Calculations with PBEsol in VASP 6.6.1 gave the net spin moment per atom, Fermi velocity and degree of spin polarisation near the Fermi level of the 14 crystals of space group P-3m1 listed here.

| crystal | net moment per atom (μB) | mean Fermi velocity (×10⁵ m/s) | degree of spin polarisation (%) |
|---|---|---|---|
| ZrCrSb2 | 0.73 | 3.601 | 24.9 |
| VCrAs2 | 0.78 | 2.516 | 1.6 |
| ZrCrN2 | 0.57 | 2.977 | 46.7 |
| KPrH2 | 0.65 | 0.991 | 73.5 |
| CrFeSb2 | 0.64 | 3.085 | 53.8 |
| Fe2Pt | 1.93 | 2.792 | 68.7 |
| NaVS2 | 0.50 | 0.863 | 98.0 |
| VCrSb2 | 1.00 | 2.474 | 40.4 |
| MnFe2 | 1.62 | 2.778 | 46.3 |
| VCrSe2 | 1.24 | 2.319 | 39.9 |
| VMnP2 | 0.30 | 2.540 | 10.3 |
| CrCuTe2 | 0.78 | 4.164 | 59.4 |
| Co2Pd | 1.23 | 3.834 | 60.0 |
| CrFeTe2 | 1.01 | 3.889 | 68.9 |

No clear relation between net spin moment per atom and Fermi velocity was seen in this table. VCrSb2 and CrFeTe2 had nearly the same net spin moment per atom (1.00 μB and 1.01 μB), but their Fermi velocity differed clearly (2.474 ×10⁵ m/s against 3.889 ×10⁵ m/s). The calculated Fermi velocity was highest for CrCuTe2 (4.164 ×10⁵ m/s) and lowest for NaVS2 (0.863 ×10⁵ m/s).